### Tantalum-doped crystals, distance to the site's neighbours, substitution energy and change in volume per atom

Table of distance to the site's neighbours, substitution energy and change in volume per atom for 17 tantalum-doped crystals. The calculations were done in UPET with PET-OMat-S.

| crystal | crystal structure | defect | mean distance to neighbours (Å) | substitution energy (eV) | change in volume (%) |
|---|---|---|---|---|---|
| Ge | diamond | Ta-doped, cell of 32 atoms | 2.553 | 2.93 | 0.98 |
| Ba2TiNbO6 | P4/mmm | Ta-doped, cell of 40 atoms | 2.027 | 0.77 | 0.94 |
| Ti4Si7Ge | C2 | Ta-doped, cell of 24 atoms | 2.870 | 0.24 | 0.47 |
| Ti | hcp | Ta-doped, cell of 36 atoms | 2.913 | 0.28 | 0.10 |
| Nb3Ir | Pm-3n | Ta-doped, cell of 32 atoms | 3.005 | -0.07 | -0.03 |
| NbCo4Mo | F-43m | Ta-doped, cell of 24 atoms | 2.791 | -0.24 | -0.07 |
| TiCrCo4 | F-43m | Ta-doped, cell of 24 atoms | 2.786 | 0.18 | -0.17 |
| Hf2Nb2CN3 | Pm | Ta-doped, cell of 32 atoms | 2.241 | -0.08 | -0.22 |
| ScNbO4 | Pmc2_1 | Ta-doped, cell of 24 atoms | 2.083 | -1.04 | -0.36 |
| ZrNbO4 | P-4m2 | Ta-doped, cell of 24 atoms | 1.937 | 2.68 | -0.58 |
| HfTi3 | P4/mmm | Ta-doped, cell of 32 atoms | 2.982 | 0.10 | -0.73 |
| Hf4C3N | Pm-3m | Ta-doped, cell of 32 atoms | 2.269 | 0.58 | -0.74 |
| ScNi2 | cubic Laves | Ta-doped, cell of 24 atoms | 2.852 | 1.07 | -0.77 |
| HfNb2CN2 | P-3m1 | Ta-doped, cell of 24 atoms | 2.232 | 1.88 | -0.79 |
| ZrC | rock salt | Ta-doped, cell of 32 atoms | 2.288 | 0.14 | -1.04 |
| ZrGa3 | I4/mmm | Ta-doped, cell of 36 atoms | 2.900 | 1.36 | -1.13 |
| ScCd3 | P6_3/mmc | Ta-doped, cell of 24 atoms | 3.086 | 2.50 | -1.51 |

Knowing the change in volume per atom here doesn't tell you much about the substitution energy.

All defects here are neutral. Their energies refer to atoms exchanged with the pure elements.